**Crystals that contain titanium and their net spin moments per atom**

Calculations with TPSS, carried out in VASP, yielded the net spin moments per atom of the 14 crystals that contain titanium shown in the table. Before the present calculations, all structures had been relaxed using PBEsol. The mean atomic mass follows from the composition and is therefore not a calculated result.

```
crystal    structure  mean atomic mass (u)  net moment per atom (μB)
Ti3VO8          Cmmm                  26.9                      0.08
BaTiFe2O6         R3                  39.3                      0.00
KTiPCl           R3m                  38.3                      0.25
Sr2TiCoO6     P4/mmm                  37.8                      0.12
TiNbCrN3        P3m1                  39.1                      0.38
TiVO4          I-4m2                  27.1                      0.17
CaTiFe2O6         R3                  29.6                      0.00
TiMnPb2O6      Fm-3m                  61.3                      0.30
HfTiVWO8          P2                  49.1                      0.24
HfTi2VO8        Cmmm                  37.8                      0.00
HfTi2TaO8       Cmmm                  48.6                      0.08
La2TiCoO6     P4/mmm                  48.1                      0.08
HfTi2NbO8       Cmmm                  41.3                      0.08
Ti2MnO4       spinel                  30.7                      0.47
```

No consistent connection is found here between mean atomic mass and net spin moment per atom.